**Overview of band gap, formation energy, mean nearest-neighbour distance and density in crystals of space group I4_1md that contain oxygen**

For 12 crystals of space group I4_1md that contain oxygen, we calculated the band gap, formation energy, mean nearest-neighbour distance and density with PBEsol in VASP, and the results are collected below.

```
crystal	band gap (eV)	formation energy (eV/atom)	mean nearest-neighbour distance (Å)	density (g/cm³)
ZrTaO4	0.00	-3.049	2.0284	7.60
GePbO4	0.00	-1.264	1.9234	8.07
TaMoO4	0.00	-2.390	1.9821	8.34
Fe3O4	0.00	-1.239	1.8743	5.33
WSiO4	0.26	-2.202	1.7950	8.09
LaAgSeO	0.64	-1.685	2.3488	7.27
YAgSeO	0.81	-1.509	2.3284	6.50
MoPbO4	0.96	-1.624	1.9579	7.18
ScAgSeO	0.99	-1.405	2.2188	6.06
TiSnO4	1.66	-2.416	1.9665	5.64
ZrSiO4	2.93	-2.989	1.8060	4.93
SiCO4	4.89	-1.866	1.4160	3.03
```

The band gap decreases step by step along ScAgSeO 0.99 eV, YAgSeO 0.81 eV, LaAgSeO 0.64 eV, in which one element is replaced by the one below it in the same group. On the whole, crystals with a higher density have a smaller band gap, though the trend is not strict. One exception is MoPbO4 against Fe3O4: MoPbO4 has the higher density (7.18 g/cm³ against 5.33 g/cm³), yet its band gap is larger, at 0.96 eV compared with 0.00 eV.